### Band gaps computed for a set of crystals that contain aluminium

We calculated the band gaps of 14 crystals that contain aluminium with G0W0@PBE. The runs were done in ABINIT. The table below collects the results. Before computing these properties, we relaxed each structure with PBEsol. We list the mean atomic mass for reference. It derives from the formula, not from the calculations.

| crystal | structure | band gap (eV) | mean atomic mass (u) |
|---|---|---|---|
| InAlSb2 | P3m1 | 1.0 | 96.3 |
| AlIn2As3 | P3m1 | 0.7 | 80.2 |
| AlInP2 | P-4m2 | 2.2 | 50.9 |
| LaAlO3 | cubic perovskite | 4.6 | 42.8 |
| Al2AsP | P3m1 | 2.4 | 40.0 |
| GaAlP2 | P3m1 | 2.2 | 39.7 |
| YAlN2 | P4/mmm | 0.8 | 36.0 |
| YAlO3 | cubic perovskite | 4.6 | 32.8 |
| GaAlN2 | P-4m2 | 4.1 | 31.2 |
| NbAlO4 | P-4m2 | 3.5 | 30.6 |
| ScAlN2 | P4/mmm | 1.6 | 25.0 |
| AlN | zinc blende | 4.6 | 20.5 |
| AlN | wurtzite | 5.7 | 20.5 |
| Al2O3 | R-3c | 8.6 | 20.4 |

The band gap reaches its maximum of 8.6 eV for Al2O3. Its minimum, 0.7 eV, belongs to AlIn2As3. We observe an inverse trend between the band gap and the mean atomic mass. Exceptions may occur. Compare LaAlO3 with ScAlN2. The band gap is larger for LaAlO3 (4.6 eV against 1.6 eV). The mean atomic mass is higher for LaAlO3 (42.8 u against 25.0 u).